For 16 films that contain nitrogen, the ionisation energy and electron affinity were calculated with PBEsol using Quantum ESPRESSO, and the results are given below.

```
crystal          crystal structure                     film  ionisation energy (eV)  electron affinity (eV)
Sc2InN3(001)                  Immm                   14.4 Å                    3.72                   3.414
InAlN2(010)                      –  12 Å, In at the surface                    5.22                   4.237
Ga2InN3(100)                Cmc2_1                    9.9 Å                    6.12                   4.882
Si3N4(0001)                 P6_3/m                    4.4 Å                    5.89                   4.655
Sc3AlIn2N6(100)               C2/m                   14.3 Å                    4.03                   3.603
YSc4N5(100)                   I4/m                   14.4 Å                    3.50                   3.338
Y2Al4Ga3N9(010)                  –   14 Å, Y at the surface                    2.95                   1.809
ZnCdNF(11-20)                 P3m1                    5.1 Å                    4.87                   4.811
BaHfN2(11-20)                  R3m                    7.3 Å                    3.00                   2.437
TaNO(100)                   P2_1/c                    9.8 Å                    6.85                   5.242
Sc3AlN4(11-20)                R-3m                    6.2 Å                    3.70                   2.676
GaInSbN(11-20)                P3m1                    3.9 Å                    4.97                   3.599
Sb3N5(001)                    Cmcm                   15.6 Å                    5.76                   5.510
GaN(110)               zinc blende                   15.9 Å                    5.82                   4.259
Y2Sc3N5(010)                  Immm                    4.7 Å                    3.11                   2.693
ScAlGaN3(010)                 Imm2                    8.7 Å                    4.55                   2.665
```

The highest ionisation energy in the table belongs to TaNO(100) (6.85 eV), the lowest to Y2Al4Ga3N9(010) (2.95 eV). Crystals with a higher ionisation energy mostly have a larger electron affinity as well, though not without exception. The tendency does not hold for ScAlGaN3(010) and YSc4N5(100). With 4.55 eV against 3.50 eV, ScAlGaN3(010) leads in ionisation energy, while its electron affinity of 2.665 eV is smaller than the 3.338 eV of YSc4N5(100). A mean ionisation energy of 3.19 eV holds for the 3 crystals that contain yttrium, and a mean of 4.96 eV for all others.